# Computed values for arsenic vacancies in crystals that contain phosphorus: maximum shift of a host atom, outward shift of the neighbours and defect formation energy

Calculations with PBEsol in the unnamed plane-wave code gave the maximum shift of a host atom, outward shift of the neighbours and defect formation energy of 10 arsenic vacancies in crystals that contain phosphorus. The table below shows the results.

\begin{tabular}{lrrrrr}
\hline
crystal & crystal structure & defect & max. shift of a host atom (Å) & mean outward shift of neighbours (Å) & defect formation energy (eV) \\
\hline
Al3GaAs3P & Pm & As vacancy (next to 3 Al and 1 Ga), cell of 31 atoms & 0.4 & -0.31 & 3.6 \\
Al5As3P2 & R3m & As vacancy (site 3 of 3), cell of 39 atoms & 0.5 & -0.25 & 3.7 \\
TaNb7As2P6 & Cm & As vacancy (next to 6 Nb), cell of 31 atoms & 0.0 & -0.02 & 3.9 \\
Ca3Ag3As2P & P-6 & As vacancy (next to 3 Ag and 6 Ca), cell of 26 atoms & 0.0 & -0.01 & 3.4 \\
Ga6AsP5 & P3m1 & As vacancy, cell of 47 atoms & 0.2 & -0.22 & 2.9 \\
Ni2AsP & C2/m & As vacancy, cell of 31 atoms & 0.2 & 0.14 & 1.0 \\
Al6Sb3As2P & Pm & As vacancy (site 1 of 2), cell of 47 atoms & 1.0 & -0.16 & 3.4 \\
Al2AsP & Cm & As vacancy (site 3 of 3), cell of 47 atoms & 0.4 & -0.28 & 3.8 \\
Ga3In3As5P & R3 & As vacancy (site 3 of 3), cell of 23 atoms & 1.1 & -0.29 & 2.8 \\
Ga4Sb2AsP & Cm & As vacancy, cell of 31 atoms & 2.4 & -0.64 & 2.1 \\
\hline
\end{tabular}

The table holds 4 crystals that contain gallium. The mean maximum shift of a host atom is 1.0 Å for these and 0.3 Å for the rest. Most crystals with a larger outward shift of the neighbours show a smaller maximum shift of a host atom. The As vacancy in Al6Sb3As2P goes against this tendency when set beside the As vacancy in Al3GaAs3P. Its outward shift of the neighbours is larger (−0.16 Å against −0.31 Å). Its maximum shift of a host atom is larger (1.0 Å against 0.4 Å).